This memo collects calculated mean nearest-neighbour distance, bulk modulus and density for 13 crystals of space group Cm that contain copper. The calculations were run with EAM in LAMMPS.

| crystal | mean nearest-neighbour distance (Å) | bulk modulus (GPa) | density (g/cm³) |
|---|---|---|---|
| Ti2Al3Cu | 2.772 | 76.08 | 4.1 |
| Cu3Ag2Pt | 2.667 | 132.15 | 11.7 |
| NiCuAgPd | 2.655 | 138.92 | 10.0 |
| Cu4AgPt | 2.572 | 97.39 | 11.8 |
| Co2CuAg | 2.563 | 139.65 | 9.2 |
| Ni3Cu5 | 2.514 | 150.89 | 8.8 |
| CoCu5Pt | 2.509 | 146.22 | 11.6 |
| Co4NiCu5 | 2.507 | 135.79 | 8.8 |
| CoCu | 2.501 | 135.43 | 8.9 |
| Co3NiCu2 | 2.497 | 152.80 | 8.9 |
| Co4NiCu | 2.496 | 172.19 | 8.8 |
| CoNiCu | 2.489 | 146.51 | 8.8 |
| Co2Ni3Cu2 | 2.486 | 156.94 | 8.9 |

In most cases, a higher bulk modulus goes together with a smaller mean nearest-neighbour distance. Compare Co2CuAg and CoCu: the bulk modulus is higher for Co2CuAg (139.65 GPa as opposed to 135.43 GPa), yet the mean nearest-neighbour distance of Co2CuAg is larger, at 2.563 Å against 2.501 Å. Ni3Cu5 and Co4NiCu5 likewise go against the tendency. With a bulk modulus of 150.89 GPa, Ni3Cu5 is above Co4NiCu5 at 135.79 GPa. Even so, the mean nearest-neighbour distance of Ni3Cu5 is larger: 2.514 Å against 2.507 Å. At the upper end of the bulk modulus values is Co4NiCu, with 172.19 GPa. At the lower end is Ti2Al3Cu, with 76.08 GPa. The 7 crystals that contain nickel have a mean bulk modulus of 150.58 GPa. For the others, the mean is 121.15 GPa.